# Bromine-doped crystals that contain oxygen: maximum gap near the Fermi level, distance to the site's neighbours and change in volume per atom

Listed below are 18 bromine-doped crystals that contain oxygen with their maximum gap near the Fermi level, distance to the site's neighbours and change in volume per atom, as calculated with PBEsol in the unnamed code.

```json
[
  {"crystal": "SiO2", "crystal structure": "I-42d", "defect": "Br-doped, cell of 24 atoms", "max. gap near the Fermi level (eV)": 3.19, "mean distance to neighbours (Å)": 2.4099, "change in volume (%)": 7.61},
  {"crystal": "Sr2CrClO4", "crystal structure": "Pbcm", "defect": "Br-doped, cell of 32 atoms", "max. gap near the Fermi level (eV)": 2.20, "mean distance to neighbours (Å)": 3.4714, "change in volume (%)": 0.05},
  {"crystal": "BaZrO3", "crystal structure": "cubic perovskite", "defect": "Br-doped, cell of 40 atoms", "max. gap near the Fermi level (eV)": 3.05, "mean distance to neighbours (Å)": 2.5132, "change in volume (%)": 2.91},
  {"crystal": "La2O3", "crystal structure": "P-3m1", "defect": "Br-doped, cell of 45 atoms", "max. gap near the Fermi level (eV)": 3.40, "mean distance to neighbours (Å)": 2.8107, "change in volume (%)": 3.83},
  {"crystal": "Ag3SeNO3", "crystal structure": "R3c", "defect": "Br-doped, cell of 32 atoms", "max. gap near the Fermi level (eV)": 0.51, "mean distance to neighbours (Å)": 1.9034, "change in volume (%)": -1.79},
  {"crystal": "Y2TaNbO8", "crystal structure": "C2", "defect": "Br-doped, cell of 24 atoms", "max. gap near the Fermi level (eV)": 3.01, "mean distance to neighbours (Å)": 2.6029, "change in volume (%)": 6.02},
  {"crystal": "SrTiO3", "crystal structure": "cubic perovskite", "defect": "Br-doped, cell of 40 atoms", "max. gap near the Fermi level (eV)": 1.75, "mean distance to neighbours (Å)": 2.3155, "change in volume (%)": 4.66},
  {"crystal": "BaTiO3", "crystal structure": "R3m", "defect": "Br-doped, cell of 35 atoms", "max. gap near the Fermi level (eV)": 1.92, "mean distance to neighbours (Å)": 2.4630, "change in volume (%)": 4.07},
  {"crystal": "Cu4SeO", "crystal structure": "P-43m", "defect": "Br-doped, cell of 24 atoms", "max. gap near the Fermi level (eV)": 0.83, "mean distance to neighbours (Å)": 2.2643, "change in volume (%)": 1.13},
  {"crystal": "LiNbO3", "crystal structure": "R3c", "defect": "Br-doped, cell of 40 atoms", "max. gap near the Fermi level (eV)": 2.50, "mean distance to neighbours (Å)": 2.5202, "change in volume (%)": 5.45},
  {"crystal": "SnO2", "crystal structure": "Pbcn", "defect": "Br-doped, cell of 24 atoms", "max. gap near the Fermi level (eV)": 0.37, "mean distance to neighbours (Å)": 2.5267, "change in volume (%)": 8.23},
  {"crystal": "BeO", "crystal structure": "P4_2/mnm", "defect": "Br-doped, cell of 64 atoms", "max. gap near the Fermi level (eV)": 6.37, "mean distance to neighbours (Å)": 2.1309, "change in volume (%)": 4.58},
  {"crystal": "LiNbO2", "crystal structure": "P6_3/mmc", "defect": "Br-doped, cell of 32 atoms", "max. gap near the Fermi level (eV)": 0.62, "mean distance to neighbours (Å)": 2.9763, "change in volume (%)": 31.74},
  {"crystal": "LiH3C3N3ClO3", "crystal structure": "R3m", "defect": "Br-doped, cell of 56 atoms", "max. gap near the Fermi level (eV)": 4.59, "mean distance to neighbours (Å)": 2.1412, "change in volume (%)": 1.83},
  {"crystal": "In2Si2O7", "crystal structure": "C2/m", "defect": "Br-doped, cell of 44 atoms", "max. gap near the Fermi level (eV)": 2.44, "mean distance to neighbours (Å)": 2.2782, "change in volume (%)": 4.32},
  {"crystal": "Ba4Zr3O10", "crystal structure": "I4/mmm", "defect": "Br-doped, cell of 34 atoms", "max. gap near the Fermi level (eV)": 3.17, "mean distance to neighbours (Å)": 2.8262, "change in volume (%)": 4.22},
  {"crystal": "TiO2", "crystal structure": "I4_1/amd", "defect": "Br-doped, cell of 30 atoms", "max. gap near the Fermi level (eV)": 2.05, "mean distance to neighbours (Å)": 2.4612, "change in volume (%)": 4.02},
  {"crystal": "Ba5Ta4O15", "crystal structure": "P-3m1", "defect": "Br-doped, cell of 24 atoms", "max. gap near the Fermi level (eV)": 2.75, "mean distance to neighbours (Å)": 2.5506, "change in volume (%)": 7.36}
]
```

The maximum gap near the Fermi level of a crystal here gave no useful indication of its change in volume per atom. Of the crystals listed, Br-doped BeO had the largest maximum gap near the Fermi level, 6.37 eV, and Br-doped SnO2 had the smallest maximum gap near the Fermi level, 0.37 eV.